**Calculated band gaps of crystals of two elements**

For 10 crystals of two elements, the band gaps were calculated in GPAW at the PBEsol+D3(BJ) level and are listed below. Structures used here had been relaxed beforehand with PBE+D3(BJ). Mean atomic mass in the table comes from the chemical formula, not from the calculations. As a rule, PBEsol+D3(BJ) gives band gaps below the measured ones.

```
crystal	band gap (eV)	mean atomic mass (u)
AlS (P6_3mc)	1.311	30
GaN (P6_3mc)	1.296	42
GaS (NiAs type)	0.000	51
GaS (P6_3mc)	1.442	51
SnS2 (CdI2 type)	1.110	61
SiSe2 (I-42d)	2.171	62
InS (P6_3mc)	0.645	73
As2Se3 (Pnma)	0.539	77
TeSe (P2)	0.000	103
BiI3 (R-3)	2.271	147
```

Sorting by band gap does not bring the mean atomic masses into any recognisable pattern. The series AlS 1.311 eV, GaS (P6_3mc) 1.442 eV, InS 0.645 eV replaces one element by the next one down its group. Band gap goes up at some steps and down at others.